Ionisation energy and electron affinity for films that contain platinum

For 6 films that contain platinum, the table gives the ionisation energy and electron affinity, as calculated with HSE06 in VASP. The crystal structures were relaxed beforehand with r2SCAN.

<table>
<tr><th>crystal</th><th>crystal structure</th><th>film</th><th>ionisation energy (eV)</th><th>electron affinity (eV)</th></tr>
<tr><td>Cs2PtH3F3(110)</td><td>Fmm2</td><td>6.2 Å</td><td>6.3</td><td>2.2</td></tr>
<tr><td>YPtSb(110)</td><td>half-Heusler</td><td>9.2 Å</td><td>3.7</td><td>3.5</td></tr>
<tr><td>K2PtSi2(11-20)</td><td>P-3m1</td><td>8.6 Å</td><td>3.7</td><td>3.5</td></tr>
<tr><td>Hf2InPt2Sb(110)</td><td>I-42d</td><td>4.5 Å</td><td>4.1</td><td>3.8</td></tr>
<tr><td>PtSbAs(001)</td><td>P2_13</td><td>6.2 Å</td><td>5.1</td><td>4.5</td></tr>
<tr><td>PtS(101)</td><td>P4_2/mmc</td><td>9.0 Å</td><td>6.1</td><td>4.9</td></tr>
</table>

The ionisation energy does not follow the electron affinity in any clear way. Of the crystals, 3 contain antimony. Their mean ionisation energy is 4.3 eV, against 5.4 eV for the others.